Computed minimum direct gap, effective electron mass, mean nearest-neighbour distance and density of crystals of space group Pm that contain nitrogen

For 12 crystals of space group Pm that contain nitrogen, the minimum direct gap, effective electron mass, mean nearest-neighbour distance and density were calculated at the PBEsol level in VASP. The results are tabulated below.

| crystal | minimum direct gap (eV) | electron mass (mₑ) | mean nearest-neighbour distance (Å) | density (g/cm³) |
|---|---|---|---|---|
| ScIn3N4 | 0.7 | 0.14 | 2.124 | 6.1 |
| ScAl3N4 | 3.7 | 0.33 | 1.906 | 3.3 |
| Si3Ge2PbN8 | 1.5 | 0.44 | 1.786 | 5.4 |
| Y3GaN4 | 1.2 | 0.34 | 2.117 | 5.2 |
| Si5PbN8 | 1.7 | 0.55 | 1.765 | 4.8 |
| Sc2AlGa3N6 | 1.4 | 0.24 | 2.108 | 5.7 |
| ScAl4Ga3N8 | 3.0 | 0.27 | 1.913 | 4.4 |
| ScGa3N4 | 2.2 | 0.22 | 1.956 | 5.3 |
| ScGaIn2N4 | 1.0 | 0.17 | 2.034 | 5.9 |
| Sc4AlIn3N8 | 1.2 | 0.42 | 2.206 | 6.1 |
| SiGePbN4 | 0.5 | 0.21 | 1.872 | 6.7 |
| YAl2Ga4InN8 | 1.5 | 0.19 | 1.944 | 5.4 |

The upper end of the minimum direct gap range was 3.7 eV, for ScAl3N4. The lower end was 0.5 eV, for SiGePbN4. A higher density mostly went together with a smaller minimum direct gap. Si3Ge2PbN8 and Y3GaN4 went against this trend. Si3Ge2PbN8 had the higher density of the two (5.4 g/cm³ against 5.2 g/cm³), yet its minimum direct gap was larger: 1.5 eV against 1.2 eV. Of the entries, 5 contain aluminium. Their mean minimum direct gap was 2.2 eV, against 1.3 eV for the others.